## Calculated maximum shift of a host atom and defect formation energy for copper interstitials

The table below holds maximum shift of a host atom and defect formation energy for 13 copper interstitials. All values were calculated with SevenNet-l3i5 using SevenNet 0.13.0.

| crystal | crystal structure | defect | max. shift of a host atom (Å) | defect formation energy (eV) |
|---|---|---|---|---|
| Al4AsP3 | Amm2 | Cu interstitial, cell of 33 atoms | 0.101 | 0.87 |
| In2SiGeO7 | Cm | Cu interstitial, cell of 34 atoms | 0.765 | 2.39 |
| NaCuO | I4/mmm | Cu interstitial, cell of 37 atoms | 0.204 | 1.03 |
| Ba3HfTi2O9 | Cmm2 | Cu interstitial, cell of 31 atoms | 0.543 | 4.50 |
| SiGe4Sn | P3m1 | Cu interstitial, cell of 55 atoms | 0.132 | 1.23 |
| BeCdSeS | Pmm2 | Cu interstitial, cell of 33 atoms | 0.480 | 0.90 |
| PbS | rock salt | Cu interstitial, cell of 33 atoms | 0.279 | 0.82 |
| In5AsP4 | R3m | Cu interstitial, cell of 31 atoms | 0.078 | 1.01 |
| Si3GeSnC3 | P3m1 | Cu interstitial, cell of 33 atoms | 0.718 | 0.43 |
| CeO2 | fluorite | Cu interstitial, cell of 25 atoms | 0.064 | 2.91 |
| Si2N2O | Cmc2_1 | Cu interstitial, cell of 31 atoms | 0.158 | 2.81 |
| InAgSe2 | I-42d | Cu interstitial, cell of 33 atoms | 0.191 | 0.85 |
| Si4SnC5 | R3m | Cu interstitial, cell of 41 atoms | 0.106 | 3.09 |

Maximum shift of a host atom versus defect formation energy: no discernible pattern. Crystals that contain germanium: 3, mean maximum shift of a host atom 0.538 Å. All others: mean 0.220 Å.

Reference for the defect energies is the pure elements, with which atoms are exchanged. All defects are neutral.